Calculated Fermi velocities of crystals of space group P3m1 that contain tin

Using PBE as implemented in FLEUR MaX-R8.1, we computed the Fermi velocities of 13 crystals of space group P3m1 that contain tin. The table below summarizes these values. The calculations start from structures that had already been relaxed with PBEsol. The mean atomic mass listed here is fixed by the formula and is therefore not an outcome of the calculations.

```
crystal	mean Fermi velocity (×10⁵ m/s)	mean atomic mass (u)
NiAgPdSn	3.749	97.9
TiSnS	3.920	66.2
TiSnTe	4.324	98.1
InNiPdSn	5.753	99.7
GeSnPbC	6.608	102.6
CuAuPdSn	7.415	121.4
InNiAuSn	7.643	122.3
AgAuPdSn	7.768	132.5
AuPdSnSb	8.687	136.0
InAuPtSn	8.845	156.4
GaAuPdSn	8.954	123.0
AuPdSnBi	9.199	157.8
InCuAuSn	10.680	123.5
```

The mean atomic mass and the Fermi velocity largely move together, so a higher mean atomic mass mostly comes with a higher Fermi velocity. An exception is InAuPtSn: its mean atomic mass is higher than that of InCuAuSn (156.4 u against 123.5 u), yet its Fermi velocity is lower (8.845 ×10⁵ m/s against 10.680 ×10⁵ m/s). AgAuPdSn and GaAuPdSn likewise do not follow the pattern: with a mean atomic mass of 132.5 u, AgAuPdSn lies above GaAuPdSn at 123.0 u, but the Fermi velocity of AgAuPdSn, 7.768 ×10⁵ m/s, is lower than the 8.954 ×10⁵ m/s found for GaAuPdSn. Some of these crystals exist only on paper, and calculations of this kind cannot show whether all of them can be made.